# A table of films that contain tin with electron affinity, ionisation energy and minimum direct gap

Here are 12 films that contain tin. We calculated their electron affinity, ionisation energy and minimum direct gap with HSEsol, using VASP. One thing to know: the crystal structures came from an earlier relaxation with PBE.

| crystal | crystal structure | film | electron affinity (eV) | ionisation energy (eV) | minimum direct gap (eV) |
|---|---|---|---|---|---|
| MgZnSn2O6(0001) | – | 10 Å, Zn at the surface | 4.092 | 8.166 | 4.078 |
| Zr2Sn3O10(110) | – | 7 Å, Zr at the surface | 3.792 | 7.098 | 3.306 |
| SnPb4SeS4(100) | I4mm | 6.4 Å | 3.978 | 4.813 | 1.393 |
| MgCdSn2O6(0001) | – | 10 Å, Cd at the surface | 3.328 | 6.892 | 3.564 |
| BaSnF6(11-20) | R-3 | 11.4 Å | 3.799 | 10.992 | 7.193 |
| Cu2SnS3(010) | Cc | 5.8 Å | 4.806 | 5.675 | 1.148 |
| PbSnS2(11-20) | R-3m | 4.2 Å | 3.194 | 5.274 | 2.190 |
| SnO2(001) | rutile | 4.9 Å | 5.681 | 7.525 | 2.093 |
| Sn2Pb3Se3S2(11-20) | R-3m | 8.6 Å | 3.490 | 5.044 | 1.595 |
| Sn3N4(0001) | P6_3/m | 3.5 Å | 4.771 | 6.899 | 2.291 |
| Sn2Sb2Se5(010) | Cm | 5.9 Å | 3.583 | 5.368 | 1.802 |
| Ge5Sn(001) | C2/m | 10.7 Å, H-capped | 3.915 | 4.998 | 1.185 |

- Now compare the minimum direct gap with the ionisation energy. A larger minimum direct gap mostly comes with a higher ionisation energy.
- The trend isn't perfect. Compare MgCdSn2O6(0001) with SnO2(001). Minimum direct gap: 3.564 eV and 2.093 eV. Ionisation energy: 6.892 eV and 7.525 eV. So MgCdSn2O6(0001) has the larger minimum direct gap, but its ionisation energy is lower.
- Now group them. Crystals that contain sulfur: 4 of them, mean minimum direct gap 1.581 eV. All the others: mean minimum direct gap 3.189 eV.